**Films with (10-10) faces: minimum direct gap, electron affinity and ionisation energy**

Calculated minimum direct gap, electron affinity and ionisation energy for 10 films with (10-10) faces. Method: PBEsol. Code: GPAW.

| crystal | crystal structure | film | minimum direct gap (eV) | electron affinity (eV) | ionisation energy (eV) |
|---|---|---|---|---|---|
| CdSe(10-10) | wurtzite | 18.6 Å | 0.9 | 4.8 | 5.68 |
| AlGa3In2As6(10-10) | P31m | 6.1 Å | 1.2 | 4.4 | 5.21 |
| Sn(10-10) | P6_3/mmc | 12.0 Å, H-capped | 0.2 | 4.2 | 4.43 |
| LiAgCl2(10-10) | R-3m | 5.4 Å | 2.5 | 3.5 | 6.00 |
| AlN(10-10) | wurtzite | 13.5 Å | 2.8 | 3.0 | 5.73 |
| CuI(10-10) | wurtzite | 3.6 Å | 1.8 | 2.8 | 4.61 |
| BN(10-10) | wurtzite | 11.0 Å | 4.6 | 2.7 | 6.48 |
| SiC(10-10) | wurtzite | 13.3 Å, H-capped | 2.8 | 2.5 | 4.92 |
| BaCl2(10-10) | – | 14 Å, Cl at the surface | 4.6 | 2.3 | 6.86 |
| GeC(10-10) | wurtzite | 14.0 Å, H-capped | 2.4 | 1.9 | 4.34 |

Where the minimum direct gap is larger, the ionisation energy is mostly higher as well. Compare GeC(10-10) and CdSe(10-10). GeC(10-10) has the larger minimum direct gap, 2.4 eV against 0.9 eV. But its ionisation energy is lower, 4.34 eV against 5.68 eV. The ionisation energy of BaCl2(10-10) is the highest here, 6.86 eV. That of GeC(10-10) is the lowest, 4.34 eV.